The following table reports calculated values of the band gaps for 15 crystals that contain scandium, obtained at the TPSS level in VASP. The structures had been optimised beforehand with PBEsol, a different method from that of the present calculations. The mean atomic mass requires no calculation, since it is fixed by the formula of each crystal.

| crystal | band gap (eV) | mean atomic mass (u) |
|---|---|---|
| ScAlGaN3 (I4mm) | 0.83 | 31 |
| ScNbO4 (P-4m2) | 1.92 | 34 |
| ScPb2SbO6 (Fm-3m) | 2.77 | 68 |
| Sc3Al2N5 (I4/mmm) | 0.29 | 26 |
| ScGeSbSe4 (I-4m2) | 0.00 | 79 |
| Sc2CoSiP4 (P-6m2) | 0.00 | 38 |
| Sc2AlGaS6 (R3) | 1.65 | 38 |
| ScBAs2 (Amm2) | 0.00 | 51 |
| ScInO3 (P6_3/mmc) | 2.49 | 42 |
| ScNbFe2Mo2 (Imm2) | 0.00 | 74 |
| ScAlN2 (C2/m) | 0.78 | 25 |
| CaScTlN2 (R3m) | 1.86 | 63 |
| ScGaGeSe4 (I-4m2) | 0.00 | 72 |
| LaScO3 (Pnma) | 4.16 | 46 |
| LaScAl2O6 (Fm-3m) | 1.88 | 33 |

No consistent connection between the band gap and the mean atomic mass emerges from these data. Although the band gaps of CaScTlN2 (1.86 eV) and LaScAl2O6 (1.88 eV) are almost equal, their mean atomic masses differ markedly, at 63 u and 33 u. For the 5 crystals that contain oxygen, the mean band gap comes to 2.64 eV, and for the remaining crystals to 0.54 eV.